# Band gap and effective electron mass of crystals of space group P4mm

We ran PBE in FLEUR on 10 crystals of space group P4mm. What came out is the band gap and effective electron mass you see in the table. One thing to know: the crystal structures came from an earlier relaxation with PBEsol. The mean atomic mass is here for reference. It's fixed by the formula, not computed.

| crystal | band gap (eV) | electron mass (mₑ) | mean atomic mass (u) |
|---|---|---|---|
| SrTiO3 | 1.90 | 0.57 | 37 |
| CsInBrCl | 2.63 | 0.33 | 91 |
| ZrSnO3 | 1.36 | 0.34 | 52 |
| K2Ag2TeSe | 0.63 | 0.14 | 83 |
| Y2ScInN4 | 0.42 | 0.23 | 49 |
| YSc2InN4 | 0.40 | 0.26 | 44 |
| BaTiO3 | 1.87 | 0.62 | 47 |
| Sr2H2BrCl | 3.84 | 0.53 | 49 |
| Y2ScGaN4 | 0.37 | 0.21 | 44 |
| CaZrO3 | 3.48 | 0.67 | 36 |

Put the band gap next to the effective electron mass. Mostly, when one goes up, so does the other. Here's an exception. The band gap of CsInBrCl, 2.63 eV, is larger than the 1.87 eV of BaTiO3. Even so, the effective electron mass of CsInBrCl is smaller: 0.33 mₑ, where BaTiO3 has 0.62 mₑ.

Which crystal has the largest effective electron mass? That's CaZrO3, at 0.67 mₑ. The smallest belongs to K2Ag2TeSe, at 0.14 mₑ. There are 4 crystals here that contain oxygen. On average their effective electron mass is 0.55 mₑ, against 0.28 mₑ for the remaining ones. Measured band gaps are usually larger than those from PBE.